Rubidium-doped crystals: gap between filled and empty levels, substitution energy, distance to the site's neighbours and change in volume per atom

The following table contains gap between filled and empty levels, substitution energy, distance to the site's neighbours and change in volume per atom for 6 rubidium-doped crystals. The values were calculated with Quantum ESPRESSO 7.5 at the PBEsol level.

| crystal | crystal structure | defect | gap between filled and empty levels (eV) | substitution energy (eV) | mean distance to neighbours (Å) | change in volume (%) |
|---|---|---|---|---|---|---|
| KCl | rock salt | Rb-doped, cell of 32 atoms | 5.11 | 0.05 | 3.18 | 1.1 |
| K3TaO8 | I-42m | Rb-doped, cell of 24 atoms | 3.22 | 0.06 | 2.80 | 2.3 |
| KH | rock salt | Rb-doped, cell of 32 atoms | 3.16 | 0.10 | 2.86 | 1.5 |
| K3GaO3 | C2/m | Rb-doped, cell of 28 atoms | 2.78 | 0.22 | 2.83 | 1.1 |
| K4ZnAsP | R3m | Rb-doped, cell of 28 atoms | 0.87 | 0.07 | 3.69 | 0.7 |
| SrMgSe2 | R-3m | Rb-doped, −1.5% biaxial strain in the (0001) plane, cell of 28 atoms | 0.00 | 3.27 | 3.17 | 1.1 |

- The gap between filled and empty levels ranges from 0.00 eV for Rb-doped SrMgSe2 to 5.11 eV for Rb-doped KCl.
- The substitution energy is mostly lower where the gap between filled and empty levels is larger.
- This tendency is not followed by Rb-doped KH and Rb-doped K4ZnAsP. Although Rb-doped KH has the larger gap between filled and empty levels (3.16 eV against 0.87 eV), its substitution energy is higher (0.10 eV against 0.07 eV).